**Ionisation energy, band gap and electron affinity of films with (100) faces**

For 10 films with (100) faces, the ionisation energy, band gap and electron affinity below were calculated with r2SCAN using GPAW 26.7.0. The crystal structures were relaxed beforehand with PBE.

| crystal | crystal structure | film | ionisation energy (eV) | band gap (eV) | electron affinity (eV) |
|---|---|---|---|---|---|
| RbAlF4(100) | P4/mbm | 10.4 Å | 7.8 | 6.900 | 0.938 |
| BeO(100) | P4_2/mnm | 11.6 Å | 7.2 | 6.493 | 0.738 |
| CsAlBr4(100) | Pnma | 12.6 Å | 7.1 | 5.085 | 2.050 |
| Al4GaP5(100) | I-4 | 8.7 Å | 5.8 | 0.938 | 4.854 |
| Al4GaAs5(100) | Imm2 | 8.1 Å | 5.6 | 1.522 | 4.063 |
| AlGa2As2P(100) | Imm2 | 8.0 Å | 5.5 | 1.461 | 4.048 |
| Al2GaAs3(100) | Imm2 | 10.2 Å | 5.5 | 1.144 | 4.347 |
| AlGa4P5(100) | I-4 | 17.4 Å | 4.9 | 1.420 | 3.479 |
| Pb6SeS5(100) | C2/m | 12.8 Å | 4.7 | 1.386 | 3.311 |
| SiGe(100) | Pnma | 13.1 Å, H-capped | 4.5 | 0.782 | 3.725 |

A larger band gap tends to go with a smaller electron affinity. Al4GaAs5(100) is an exception: its band gap is larger than that of Pb6SeS5(100) (1.522 eV against 1.386 eV), yet its electron affinity is larger (4.063 eV against 3.311 eV).

The same reversal holds for Al2GaAs3(100) relative to SiGe(100): a larger band gap (1.144 eV against 0.782 eV) together with a larger electron affinity (4.347 eV against 3.725 eV). Crystals that contain gallium (5 in the table) average 4.158 eV in electron affinity, the remaining ones 2.152 eV. The electron affinity ranges from 0.738 eV for BeO(100) to 4.854 eV for Al4GaP5(100).